### Calculated mean nearest-neighbour distance, maximum zone-centre phonon frequency without LO shift and density of states near the Fermi level for crystals of space group I-4m2

Below are mean nearest-neighbour distance, maximum zone-centre phonon frequency without LO shift and density of states near the Fermi level for 11 crystals of space group I-4m2. The values come from PBEsol calculations run in the unnamed plane-wave code.

```
crystal    mean nearest-neighbour distance (Å)  max. phonon at Γ, no LO shift (cm⁻¹)  DOS within 0.2 eV of the Fermi level (states/eV per atom)
TiSiC                                    1.936                                881.46                                                        0.6
Zr2TiMoN4                                2.163                                575.99                                                        0.5
Hf2TiTaN4                                2.186                                577.40                                                        0.4
ZrHfNb2N4                                2.216                                565.14                                                        0.4
HfTaNb2C4                                2.231                                650.95                                                        0.3
Si2Ge2SnC                                2.239                                513.43                                                        0.3
Ge4Sn                                    2.524                                266.77                                                        0.1
SiGe                                     2.559                                258.70                                                        0.4
AlCuAu2                                  2.687                                227.23                                                        0.2
SrZnAu5                                  2.782                                180.68                                                        0.4
SnBi                                     3.149                                 91.36                                                        0.5
```

The table shows a tendency: a higher maximum zone-centre phonon frequency without LO shift goes mostly with a smaller mean nearest-neighbour distance. HfTaNb2C4 and Zr2TiMoN4 go against this. HfTaNb2C4 has the higher maximum zone-centre phonon frequency without LO shift (650.95 cm⁻¹ against 575.99 cm⁻¹), yet its mean nearest-neighbour distance is larger: 2.231 Å against 2.163 Å. The mean nearest-neighbour distance ranges from 1.936 Å for TiSiC to 3.149 Å for SnBi. Calculations of this kind do not show whether all these crystals can be made. Some exist only on paper.